## Crystals that contain boron, calculated minimum direct gap and effective hole mass

For 12 crystals that contain boron, the table lists minimum direct gap and effective hole mass as calculated at the PBE level in GPAW.

```
crystal    structure  minimum direct gap (eV)  hole mass (mₑ)
CuBS2          I-42d                    1.744             0.7
KBH4           F-43m                    6.400             2.9
CaBHO3        P2_1/c                    4.984             3.2
Al4B3P7           Cm                    0.905             0.4
AlGaBP3         P3m1                    0.956             0.3
AgBS2            R3m                    0.572             0.7
B6Sb            R-3m                    2.412             0.5
Ga2BP3          P3m1                    0.737             0.2
LiBS2            R3m                    1.096             0.8
ScAl2BP4        P3m1                    0.825             0.5
KBe2BO3F2        R32                    6.065             2.7
BaLiB3S6          Cc                    2.901             1.8
```

At the top end of effective hole mass is CaBHO3 with 3.2 mₑ. At the bottom end is Ga2BP3 with 0.2 mₑ. I see a general tendency for effective hole mass and minimum direct gap to increase together. AgBS2 and AlGaBP3 go against this: AgBS2 has the larger effective hole mass of the two (0.7 mₑ against 0.3 mₑ), yet its minimum direct gap is smaller (0.572 eV against 0.956 eV). There is a further exception in my results. For LiBS2 I obtain an effective hole mass of 0.8 mₑ and a minimum direct gap of 1.096 eV, whereas for B6Sb the values are 0.5 mₑ and 2.412 eV. So LiBS2 has the larger effective hole mass, yet its minimum direct gap is smaller than that of B6Sb. The 4 crystals that contain phosphorus have a mean effective hole mass of 0.3 mₑ, against 1.7 mₑ for the others.